## Crystals that contain oxygen compared by minimum direct gaps

This table collects 15 crystals that contain oxygen together with their minimum direct gaps. The values come from calculations with HSE06, run in VASP. The crystal structures themselves come from an earlier relaxation with r2SCAN, a separate method. The mean atomic mass only depends on which atoms are in the formula, so it is not part of the calculated results.

| crystal | mean atomic mass (u) | minimum direct gap (eV) |
|---|---|---|
| ZrHf2Pb3O9 (Cm) | 80.92 | 4.12 |
| CuBiO2 (Immm) | 76.13 | 1.71 |
| SrHf2PbO6 (P-6m2) | 74.78 | 4.03 |
| LuYSc2O6 (R32) | 44.98 | 5.19 |
| Ti2SnPbO6 (P4mm) | 51.76 | 3.06 |
| W3MoO12 (Cm) | 52.47 | 2.24 |
| Sr2HfSnO6 (C2/m) | 56.84 | 5.95 |
| SrSn2PbO6 (P-6m2) | 62.82 | 4.02 |
| LaScAl2O6 (P-3m1) | 33.38 | 5.24 |
| Ta2PdO6 (P-42_1m) | 62.70 | 1.69 |
| CaTi2PbO6 (Amm2) | 43.90 | 3.93 |
| BaHf2PbO6 (Pmm2) | 79.75 | 4.96 |
| Na3SbO4 (P-43n) | 31.84 | 4.11 |
| SrTiBi2O6 (R32) | 64.94 | 1.64 |
| ZnO (rock salt) | 40.69 | 3.94 |

If you compare the mean atomic mass with the minimum direct gap, no clear pattern shows up in this table. Of all the crystals in the table, Sr2HfSnO6 has the largest minimum direct gap, 5.95 eV, and SrTiBi2O6 has the smallest, 1.64 eV.

A word of caution: whether all of these crystals can be made is not something these calculations can show. Some of them are only on paper.